**Calculated defect formation energy and density of states near the Fermi level of point defects in crystals that contain molybdenum**

The table below lists 8 point defects in crystals that contain molybdenum with their defect formation energy and density of states near the Fermi level, all calculated with PBEsol in Quantum ESPRESSO.

| crystal | crystal structure | defect | defect formation energy (eV) | DOS within 0.4 eV of the Fermi level (states/eV per atom) |
|---|---|---|---|---|
| Zn7Mo | Fm-3m | C interstitial, cell of 33 atoms | 1.804 | 0.25 |
| WMo3N4 | P-3m1 | W vacancy, cell of 31 atoms | −0.396 | 0.38 |
| Ba2TiMoO6 | P4/mmm | Ti-on-Ba antisite, cell of 30 atoms | 3.514 | 0.39 |
| Ti4MoN5 | C2/m | N vacancy (next to 2 Mo and 4 Ti), cell of 29 atoms | 1.877 | 0.40 |
| VMoN2 | P-3m1 | N interstitial, cell of 37 atoms | 3.197 | 0.42 |
| W2MoN3 | R32 | N vacancy, cell of 23 atoms | 0.335 | 0.44 |
| IrMoO5 | Amm2 | Mo vacancy, +1.2% biaxial strain in the (001) plane, cell of 27 atoms | 8.795 | 0.48 |
| Ru6WMo | P-6m2 | W-on-Ru antisite (site 2 of 2), cell of 24 atoms | 0.441 | 0.89 |

Of all the crystals listed, the Mo vacancy in IrMoO5 has the highest defect formation energy at 8.795 eV, while the W vacancy in WMo3N4 has the lowest at −0.396 eV. Comparing the density of states near the Fermi level with the defect formation energy across the table shows no clear pattern. On average, the defect formation energy is 0.127 eV for the 3 crystals that contain tungsten and 3.837 eV for all others. The energies below are for neutral defects, with the pure elements as the reference for atoms added or removed.